Here we list 10 crystals of space group C2 together with their mean nearest-neighbour distance, band gap and density. The values are results of PBE+D3(BJ) calculations that we run in CP2K 2026.2. The mean atomic mass needs no calculation, since the formula fixes it.

| crystal | mean nearest-neighbour distance (Å) | band gap (eV) | mean atomic mass (u) | density (g/cm³) |
|---|---|---|---|---|
| SiGeO4 | 1.69 | 4.066 | 27.5 | 2.976 |
| AlB5As3N3 | 1.64 | 0.994 | 29.0 | 3.044 |
| SeS2 | 2.15 | 1.229 | 47.7 | 3.411 |
| AlPTe2S2 | 2.26 | 0.392 | 62.9 | 3.619 |
| Se2S | 2.29 | 0.850 | 63.3 | 4.465 |
| GeSnSe2S2 | 2.33 | 1.347 | 68.9 | 4.299 |
| Ga2In4As5P | 2.54 | 0.000 | 83.7 | 5.287 |
| Ga2In4SbAs5 | 2.59 | 0.000 | 91.3 | 5.446 |
| Bi4Te3O3 | 2.48 | 0.000 | 126.7 | 8.171 |
| Sn9Pb | 3.05 | 0.000 | 127.6 | 7.448 |

Most crystals that have a higher density show a smaller band gap. One departure is seen for GeSnSe2S2, whose density of 4.299 g/cm³ is higher than the 3.044 g/cm³ of AlB5As3N3, while its band gap of 1.347 eV is larger than the 0.994 eV of AlB5As3N3.